Computed density and formation energy for crystals of space group R3m

Below are the density and formation energy of 10 crystals of space group R3m. All values come from calculations with r2SCAN in the unnamed code. These results do not show whether each crystal can be made. Some are known only on paper.

```
crystal	density (g/cm³)	formation energy (eV/atom)
Al2GaBSbAs5	4.6	-0.104
ZnCuO2	5.8	-1.050
HfTaCN	14.0	-1.265
GaAlSb2	4.8	-0.250
NiS	5.5	-0.471
BaSrZr2O6	5.7	-3.570
CsKGe2I6	4.0	-1.025
Al4SiC2	2.8	0.154
Al2In2SbAs5	4.7	-0.267
AlGa7Sb6N2	5.4	0.030
```

Of all entries, Al4SiC2 shows the highest formation energy and BaSrZr2O6 the lowest, with 0.154 eV/atom and -3.570 eV/atom respectively. Taken over the whole table, a lower formation energy is mostly found together with a higher density. With a density of 5.4 g/cm³, AlGa7Sb6N2 exceeds CsKGe2I6 (4.0 g/cm³) in this respect, yet the formation energy of AlGa7Sb6N2, 0.030 eV/atom, is higher than that of CsKGe2I6, -1.025 eV/atom.